Calculated values of minimum direct gaps for 6 crystals of space group P6_3/mmc follow. Method: HSE06@PBE. Program: GPAW 26.7.0. Geometries come from a prior relaxation with PBE+D3(BJ). The mean atomic mass is not calculated but follows from the formula.

| crystal | minimum direct gap (eV) | mean atomic mass (u) |
|---|---|---|
| ZnS | 2.84 | 48.7 |
| ZnO | 2.37 | 40.7 |
| SiC | 2.30 | 20.0 |
| WO2 | 2.29 | 71.9 |
| WSe2 | 2.11 | 113.9 |
| InTe | 0.84 | 121.2 |

The minimum direct gap mostly falls as the mean atomic mass rises, being smaller in crystals whose mean atomic mass is higher. ZnS and SiC run against the tendency. ZnS has the higher mean atomic mass, 48.7 u against 20.0 u, yet the larger minimum direct gap, 2.84 eV against 2.30 eV. Of these crystals, ZnS has the largest minimum direct gap, at 2.84 eV, and InTe the smallest minimum direct gap, at 0.84 eV.